# Table of volume per atom, density of states near the Fermi level and density for crystals of space group P-3m1

Here are 18 crystals of space group P-3m1. For each I give the volume per atom, density of states near the Fermi level and density as I calculated them at the PBEsol level with GPAW.

| crystal | volume per atom (Å³) | DOS within 0.2 eV of the Fermi level (states/eV per atom) | density (g/cm³) |
|---|---|---|---|
| LuSc2N3 | 11.8 | 0.0 | 7.2 |
| Ge2Sn | 26.7 | 0.1 | 5.5 |
| NbSiC2 | 11.6 | 0.2 | 5.2 |
| YNbBe2Si2 | 14.6 | 0.2 | 4.8 |
| TiNbAlC | 14.0 | 0.3 | 5.3 |
| Ba2ZrTiSe6 | 26.0 | 0.3 | 5.7 |
| Co2IrSi6 | 13.5 | 0.3 | 6.6 |
| Ba2NbSiS6 | 21.9 | 0.3 | 4.5 |
| Li2Mg3Au | 17.9 | 0.3 | 4.4 |
| ZrTi2N3 | 10.1 | 0.4 | 6.3 |
| Zr4Al2CN | 16.5 | 0.4 | 5.6 |
| Ba2NiPtSe6 | 24.4 | 0.4 | 6.8 |
| ZnHg2TeSe2 | 22.7 | 0.4 | 9.1 |
| TiNb2N3 | 10.1 | 0.4 | 7.6 |
| ZnAg2SnO4 | 13.8 | 0.5 | 7.0 |
| MnNiTe2 | 18.9 | 0.6 | 8.1 |
| IrMo | 14.7 | 0.8 | 16.3 |
| Ni2Pt3 | 14.3 | 1.9 | 16.4 |

The density ranges from 4.4 g/cm³ for Li2Mg3Au up to 16.4 g/cm³ for Ni2Pt3. I see a general trend: a higher density of states near the Fermi level usually comes with a higher density. I'd point out TiNbAlC and LuSc2N3 as a counterexample. TiNbAlC has a density of states near the Fermi level of 0.3 states/eV per atom and LuSc2N3 one of 0.0 states/eV per atom, while their densities are 5.3 g/cm³ and 7.2 g/cm³, so the density of TiNbAlC is lower. I see this again for Li2Mg3Au against Ge2Sn. The values of 0.3 states/eV per atom and 0.1 states/eV per atom make Li2Mg3Au the one with the higher density of states near the Fermi level, whereas its density, at 4.4 g/cm³, is lower than the value for Ge2Sn, 5.5 g/cm³.